## Crystals of space group P-4m2: elastic constant C33, elastic constant C11 and volume per atom

For this report, the elastic constant C33, elastic constant C11 and volume per atom of 8 crystals of space group P-4m2 were calculated with MACE-MPA-0 using MACE, and the results are collected in the following table.

| crystal | C33 (GPa) | C11 (GPa) | volume per atom (Å³) |
|---|---|---|---|
| Co4Ni3Mo | 324.50 | 323 | 11.36 |
| Ni3Cu3Sb2 | 188.91 | 185 | 13.73 |
| NiPd2RuGe2 | 236.91 | 164 | 14.77 |
| HfTiS4 | 112.19 | 119 | 19.21 |
| SiGeSn2 | 83.29 | 98 | 27.84 |
| In3AgP2Se2 | 66.94 | 82 | 27.83 |
| Mg4Te3Se | 51.98 | 62 | 32.29 |
| ZrSnS4 | 52.59 | 59 | 22.23 |

The volume per atom and the elastic constant C33 appear to be inversely linked, since a larger volume per atom generally comes with a lower elastic constant C33 in this set. SiGeSn2 does not follow this trend, however: its volume per atom is larger than that of ZrSnS4 (27.84 Å³ against 22.23 Å³), yet its elastic constant C33, 83.29 GPa, is higher than the 52.59 GPa of ZrSnS4. The two ends of the range of volume per atom are Mg4Te3Se, with the largest volume per atom of 32.29 Å³, and Co4Ni3Mo, with the smallest volume per atom of 11.36 Å³. Taking only the 3 crystals that contain nickel, the mean volume per atom is 13.29 Å³, while for the remaining crystals it is 25.88 Å³.